Table of density of states near the Fermi level and work function for single layers that contain sulfur

Below are the density of states near the Fermi level and work function of 7 single layers that contain sulfur. All values were calculated with vdW-DF-cx using SIESTA. Before these calculations, we relaxed all structures with PBE+D3(BJ).

\begin{tabular}{lrr}
\hline
crystal & DOS within 0.2 eV of the Fermi level (states/eV per atom) & work function (eV) \\
\hline
NbWS4 & 0.46 & 5.9 \\
Hf3TaSe5S3 & 0.30 & 5.2 \\
ReMo4S10 & 0.35 & 4.3 \\
ReMoS4 & 0.51 & 4.6 \\
TaS2 & 0.76 & 6.1 \\
Ta2WS6 & 0.55 & 6.1 \\
TaWS4 & 0.41 & 6.0 \\
\hline
\end{tabular}

As a rough rule here, the larger the work function, the higher the density of states near the Fermi level. The trend does not hold for TaWS4 compared with ReMoS4. With 6.0 eV against 4.6 eV, TaWS4 has the larger work function, but its density of states near the Fermi level of 0.41 states/eV per atom is lower than that of ReMoS4, which is 0.51 states/eV per atom. Of the crystals in the table, TaS2 has the highest density of states near the Fermi level, at 0.76 states/eV per atom, and Hf3TaSe5S3 the lowest, at 0.30 states/eV per atom.